Calculations with EAM, carried out in LAMMPS, provide the longitudinal speed of sound, elastic constant C11 and shear modulus of the 10 crystals of space group P4/mmm listed below.

\begin{tabular}{lrrr}
\hline
crystal & longitudinal speed of sound (km/s) & C11 (GPa) & shear modulus (GPa) \\
\hline
CoNi6Cu & 5.6 & 234.94 & 81 \\
FeCo2Pt & 4.4 & 213.33 & 48 \\
Fe4CoPd5 & 5.0 & 273.12 & 57 \\
Fe2NiPt & 4.2 & 184.01 & 42 \\
CuPt2W & 3.7 & 291.20 & 48 \\
Co2NiCu & 5.4 & 217.77 & 69 \\
Fe2CoNi4Pd & 5.0 & 253.05 & 57 \\
FeCo2Pd & 5.0 & 200.64 & 54 \\
FeCo2Ni & 5.3 & 192.03 & 57 \\
FeCu3 & 4.7 & 223.03 & 41 \\
\hline
\end{tabular}

As a rule, though not without exceptions, the crystals with the higher shear modulus are also those with the higher longitudinal speed of sound. The tendency is not followed by CuPt2W and FeCu3. Here CuPt2W has the higher shear modulus, 48 GPa compared with 41 GPa, while its longitudinal speed of sound of 3.7 km/s is lower than the value of 4.7 km/s for FeCu3. Separating the 3 crystals that contain platinum from the rest gives mean longitudinal speeds of sound of 4.1 km/s and 5.1 km/s, respectively.